Crystals that contain titanium: density and volume per atom

The table collects r2SCAN+D3(BJ) results from GPAW for the density and volume per atom of 13 crystals that contain titanium. Whether each of these crystals can actually be made lies outside what these calculations show, and some exist only on paper.

```
crystal,structure,density (g/cm³),volume per atom (Å³)
TiS2,R-3m,2.98,20.8
TiTeSe2,Pm,5.99,23.1
HfTi3Se8,P-3m1,5.85,22.6
TiPtTeSe3,Pm,7.43,22.6
TiWTe2Se2,P-6m2,7.60,23.5
TiTaSnS6,R3,4.72,21.1
MgTiS3,P4mm,2.29,24.4
Zr2TiSe5S,Cm,5.10,23.8
TiSe2,P6_3mc,5.15,22.1
Ti2Sn2Se3S5,Pm,4.51,22.4
MgTiSe3,P4mm,3.61,28.5
HfTiSn2Se3S5,Pm,5.11,23.3
TiSnSe4,P-3m1,5.54,24.1
```

Across the table, the density does not follow the volume per atom in any clear way. In units of u and Å³, the ratio of mean atomic mass to volume per atom, times 1.6605, gives the density in g/cm³. The mean density is 7.01 g/cm³ among the 3 crystals that contain tellurium and 4.49 g/cm³ among the others.